### Minimum direct gap and electron affinity for a set of single layers that contain iodine

VASP 6.6.1 was used to compute the minimum direct gap and electron affinity of 9 single layers that contain iodine with HSE06. The table collects the results. These calculations start from structures that were already relaxed with PBE.

| crystal | minimum direct gap (eV) | electron affinity (eV) |
|---|---|---|
| SnI2 | 3.1 | 3.8 |
| CdHgI4 | 2.4 | 4.7 |
| NbIBrO | 2.0 | 4.1 |
| AuI | 3.3 | 2.6 |
| SnPbI4 | 3.2 | 3.8 |
| YI3 | 4.2 | 3.1 |
| LiAlI4 | 2.8 | 4.1 |
| BiI3 | 3.5 | 3.9 |
| PbI2 | 3.6 | 3.8 |

CdHgI4 has the largest electron affinity in the table, at 4.7 eV. AuI has the smallest, at 2.6 eV. In most cases, the crystal with the larger minimum direct gap has the smaller electron affinity. The tendency does not hold for BiI3 and SnI2. With 3.5 eV against 3.1 eV, BiI3 has the larger minimum direct gap, but with 3.9 eV against 3.8 eV, its electron affinity is larger. The same happens with PbI2 and AuI. Of the two, PbI2 has the larger minimum direct gap (3.6 eV against 3.3 eV). Its electron affinity, though, is larger: 3.8 eV against 2.6 eV.